### Calculated lattice parameter c, bulk modulus and elastic constant C13 of crystals of the WC type

For 9 crystals of the WC type, the lattice parameter c, bulk modulus and elastic constant C13 come from calculations with PBEsol in VASP. The table collects them.

| crystal | c (Å) | bulk modulus (GPa) | C13 (GPa) |
|---|---|---|---|
| ZrTe | 3.8566 | 105.40 | 89.20 |
| CoAg | 4.4754 | 156.59 | 87.97 |
| HfS | 3.4066 | 168.36 | 123.41 |
| CoCu | 4.1706 | 191.74 | 103.20 |
| CuRh | 4.2606 | 219.93 | 137.31 |
| MoP | 3.1742 | 238.05 | 167.78 |
| CoRh | 4.1347 | 242.58 | 134.81 |
| TiN | 2.6753 | 274.06 | 90.85 |
| WN | 2.8780 | 406.50 | 283.66 |

The highest bulk modulus belongs to WN, at 406.50 GPa. The lowest belongs to ZrTe, at 105.40 GPa. As a tendency, the bulk modulus is higher in crystals whose elastic constant C13 is higher. CuRh and TiN go against this. CuRh has a higher elastic constant C13 (137.31 GPa against 90.85 GPa), yet its bulk modulus is lower (219.93 GPa against 274.06 GPa).